Listed are 8 crystals with the hcp structure together with their minimum optical phonon frequency, product of resistivity and mean free path and basal-plane Drude plasma energy. The values were calculated in the unnamed code with r2SCAN.

| crystal | min. optical phonon at Γ (cm⁻¹) | resistivity × mean free path (×10⁻¹⁶ Ω m²) | basal-plane Drude plasma energy (eV) |
|---|---|---|---|
| Al | 157.0 | 4.9 | 12.467 |
| Ti | 147.9 | 12.0 | 3.857 |
| Cu | 111.2 | 6.7 | 8.853 |
| Zr | 88.4 | 14.6 | 3.908 |
| Hf | 87.7 | 14.1 | 4.220 |
| La | 31.9 | 9.5 | 4.580 |
| In | 20.7 | 7.4 | 9.811 |
| Sn | 12.1 | 7.0 | 10.345 |

A tendency can be seen for the product of resistivity and mean free path to be smaller in those crystals whose basal-plane Drude plasma energy is higher. The tendency does not hold for Zr and Ti. With a basal-plane Drude plasma energy of 3.908 eV, Zr exceeds Ti (3.857 eV) in this respect, but its product of resistivity and mean free path of 14.6 ×10⁻¹⁶ Ω m² is larger than that of Ti, which is 12.0 ×10⁻¹⁶ Ω m².